Point defects in crystals that contain germanium: change in volume per atom and distance to the site's neighbours

The change in volume per atom and distance to the site's neighbours of 10 point defects in crystals that contain germanium were calculated with PET-OMat-S. The program was UPET 0.3.1. The results are in the table.

| crystal | crystal structure | defect | change in volume (%) | mean distance to neighbours (Å) |
|---|---|---|---|---|
| Si3Ge5Sn2 | C2 | 20% C | −12.49 | 2.099 |
| SiGe5 | C222_1 | B-doped, cell of 24 atoms | −3.74 | 2.156 |
| Si3GeSnC3 | P3m1 | Ga-doped, cell of 32 atoms | −0.35 | 2.352 |
| NiPt3SiGe3 | Pm | 8.33% Pd | −0.04 | 2.735 |
| FeCo2Ge | Heusler | Ga-doped, cell of 32 atoms | −0.04 | 2.505 |
| Ge7C | P-3m1 | 16.7% B | 0.05 | 2.275 |
| Si4GeC3 | I-42m | B-doped, cell of 32 atoms | 1.04 | 2.022 |
| Ge3SnO8 | Cmmm | F-doped, cell of 24 atoms | 2.65 | 2.131 |
| Si5Ge2C3 | I-4m2 | 10% In | 3.30 | 2.253 |
| Ge7SnC4 | P3m1 | 8.33% P | 3.87 | 2.456 |

In this table, knowing the change in volume per atom does not tell us much about the distance to the site's neighbours. Of all the crystals, Ge7SnC4 with 8.33% P has the largest change in volume per atom. It is 3.87 %. At the other end stands Si3Ge5Sn2 with 20% C, with −12.49 %. The mean change in volume per atom is 1.58 % for the 5 crystals that contain carbon. For the others it is −2.73 %.